# The volume per atom, Young's modulus, longitudinal speed of sound and Debye temperature of crystals that contain tantalum

The table lists the volume per atom, Young's modulus, longitudinal speed of sound and Debye temperature of 7 crystals that contain tantalum. All values were calculated with PBEsol in VASP.

| crystal | volume per atom (Å³) | Young's modulus (GPa) | longitudinal speed of sound (km/s) | elastic Debye temperature (K) |
|---|---|---|---|---|
| NaLaTa2O6 (Fm-3m) | 12.722 | 197.25 | 6.177 | 431.51 |
| ZrTaN2 (P-6m2) | 11.048 | 439.85 | 6.929 | 583.97 |
| TaMo2 (I4/mmm) | 16.028 | 303.10 | 5.675 | 396.26 |
| TaSb2 (C2/m) | 22.146 | 193.20 | 4.550 | 320.76 |
| LaTaSiGeO8 (I-4m2) | 12.235 | 198.28 | 6.846 | 501.63 |
| CsLiTa2O6 (Fm-3m) | 13.011 | 303.51 | 6.900 | 560.94 |
| TaW2 (I4/mmm) | 16.250 | 337.36 | 4.950 | 345.69 |

The longitudinal speed of sound and the volume per atom tend to move in opposite directions. A higher longitudinal speed of sound is mostly found with a smaller volume per atom. CsLiTa2O6 is an exception. Its longitudinal speed of sound is higher than that of NaLaTa2O6 (6.900 km/s against 6.177 km/s). Yet its volume per atom, 13.011 Å³, is larger than that of NaLaTa2O6, 12.722 Å³.